Films with (100) faces that contain oxygen with their calculated electron affinity, band gap and ionisation energy

Listed are 8 films with (100) faces that contain oxygen and their electron affinity, band gap and ionisation energy. The calculations used PBE and were carried out in Quantum ESPRESSO 7.5. The crystal structures were relaxed beforehand with PBEsol.

| crystal | crystal structure | film | electron affinity (eV) | band gap (eV) | ionisation energy (eV) |
|---|---|---|---|---|---|
| K2HgO2(100) | I4/mmm | 7.8 Å | 1.501 | 1.3 | 2.77 |
| Bi2SO2(100) | I4/mmm | 7.6 Å | 3.215 | 1.7 | 4.91 |
| SiO2(100) | P4_32_12 | 10.1 Å | 4.447 | 2.4 | 6.86 |
| ZrGeO4(100) | I-4m2 | 5.7 Å | 3.643 | 2.7 | 6.34 |
| GeO2(100) | P4_12_12 | 9.9 Å | 5.209 | 3.1 | 8.31 |
| ZrO2(100) | – | 10 Å, O at the surface | 3.695 | 3.6 | 7.29 |
| AlPO4(100) | I-4 | 10.1 Å | 4.394 | 4.0 | 8.35 |
| HfO2(100) | I4_1/amd | 4.0 Å | 2.778 | 4.3 | 7.08 |

Crystals with a higher ionisation energy tend to have a larger band gap as well. Compare GeO2(100) with HfO2(100). With 8.31 eV against 7.08 eV, GeO2(100) has the higher ionisation energy. Its band gap, however, is smaller, at 3.1 eV against 4.3 eV. Among these crystals, HfO2(100) has the largest band gap (4.3 eV) and K2HgO2(100) the smallest band gap (1.3 eV).